Calculated ionisation energy, electron affinity and band gap for films with (111) faces

For 15 films with (111) faces, we calculated the ionisation energy, electron affinity and band gap with PBE, using Quantum ESPRESSO. The results are collected in the following table.

```json
[
  {"crystal": "RbKS(111)", "crystal structure": "–", "film": "9 Å, K at the surface", "ionisation energy (eV)": 3.304, "electron affinity (eV)": 1.4, "band gap (eV)": 1.9},
  {"crystal": "Mg2Sn(111)", "crystal structure": "antifluorite", "film": "15.7 Å", "ionisation energy (eV)": 3.346, "electron affinity (eV)": 3.2, "band gap (eV)": 0.2},
  {"crystal": "C(111)", "crystal structure": "diamond", "film": "14.4 Å, H-capped", "ionisation energy (eV)": 3.522, "electron affinity (eV)": 0.9, "band gap (eV)": 2.7},
  {"crystal": "Li2O(111)", "crystal structure": "antifluorite", "film": "16.0 Å", "ionisation energy (eV)": 3.936, "electron affinity (eV)": 1.0, "band gap (eV)": 3.0},
  {"crystal": "SrH2(111)", "crystal structure": "–", "film": "10 Å, H at the surface", "ionisation energy (eV)": 4.171, "electron affinity (eV)": 2.5, "band gap (eV)": 1.7},
  {"crystal": "Ge(111)", "crystal structure": "diamond", "film": "13.3 Å, H-capped", "ionisation energy (eV)": 4.463, "electron affinity (eV)": 4.2, "band gap (eV)": 0.2},
  {"crystal": "Li2Te(111)", "crystal structure": "antifluorite", "film": "11.3 Å", "ionisation energy (eV)": 4.575, "electron affinity (eV)": 1.8, "band gap (eV)": 2.8},
  {"crystal": "Si4H(111)", "crystal structure": "–", "film": "13 Å, H-capped, H at the surface", "ionisation energy (eV)": 4.790, "electron affinity (eV)": 3.8, "band gap (eV)": 1.0},
  {"crystal": "Si4Br(111)", "crystal structure": "–", "film": "13 Å, H-capped, Br at the surface", "ionisation energy (eV)": 5.362, "electron affinity (eV)": 4.5, "band gap (eV)": 0.8},
  {"crystal": "Ag2O(111)", "crystal structure": "Pn-3m", "film": "5.6 Å", "ionisation energy (eV)": 5.415, "electron affinity (eV)": 4.7, "band gap (eV)": 0.7},
  {"crystal": "Cs2SnI6(111)", "crystal structure": "Fm-3m", "film": "20.9 Å", "ionisation energy (eV)": 5.706, "electron affinity (eV)": 5.3, "band gap (eV)": 0.4},
  {"crystal": "Si4Cl(111)", "crystal structure": "–", "film": "13 Å, H-capped, Cl at the surface", "ionisation energy (eV)": 5.748, "electron affinity (eV)": 4.9, "band gap (eV)": 0.9},
  {"crystal": "Sr3H4Br2(111)", "crystal structure": "–", "film": "10 Å, Br at the surface", "ionisation energy (eV)": 6.632, "electron affinity (eV)": 4.6, "band gap (eV)": 2.1},
  {"crystal": "Si4F(111)", "crystal structure": "–", "film": "13 Å, H-capped, F at the surface", "ionisation energy (eV)": 6.658, "electron affinity (eV)": 5.8, "band gap (eV)": 0.8},
  {"crystal": "CaF2(111)", "crystal structure": "fluorite", "film": "6.4 Å", "ionisation energy (eV)": 8.016, "electron affinity (eV)": 1.5, "band gap (eV)": 6.5}
]
```

On the whole, a larger electron affinity tends to come with a higher ionisation energy. This does not hold for Si4Br(111) and CaF2(111). The electron affinity of Si4Br(111) is larger (4.5 eV against 1.5 eV), but its ionisation energy of 5.362 eV is lower than the 8.016 eV of CaF2(111). Of all crystals here, RbKS(111) comes out with the lowest ionisation energy, 3.304 eV. At the other end is CaF2(111), with 8.016 eV.